Record of density and volume per atom for crystals that contain cobalt

Runs in GPAW 26.7.0 with LDA gave the density and volume per atom of the 9 crystals that contain cobalt listed in the table. The mean atomic mass in the table was not calculated in these runs. It follows from the formula.

```
crystal,structure,density (g/cm³),volume per atom (Å³),mean atomic mass (u)
Al2CoOs,P4/mmm,10.3,12.24,75.8
CoSbS,P2_13,7.6,15.49,70.9
Sc4Co7Ge6,Im-3m,7.6,13.25,60.5
CoIr,P4/mmm,17.6,11.86,125.6
CoP2,Pa-3,5.3,12.69,40.3
YCoO3,R-3c,6.7,9.66,39.2
CoNiRu2,P-6m2,11.4,11.63,79.9
CoRu,CsCl type,11.3,11.71,80.0
NaCoO2,R-3m,5.3,8.96,28.5
```

The table showed a tendency for the density to be higher in crystals whose mean atomic mass was higher. Against this tendency, the density of CoP2 (5.3 g/cm³) was lower than that of YCoO3 (6.7 g/cm³), even though CoP2 had the higher mean atomic mass (40.3 u against 39.2 u). The volume per atom of CoP2 was 12.69 Å³, that of YCoO3 9.66 Å³. This larger volume outweighed the heavier atoms of CoP2, so CoP2 came out less dense. Density being mean atomic mass over volume per atom, nothing else was needed to explain it.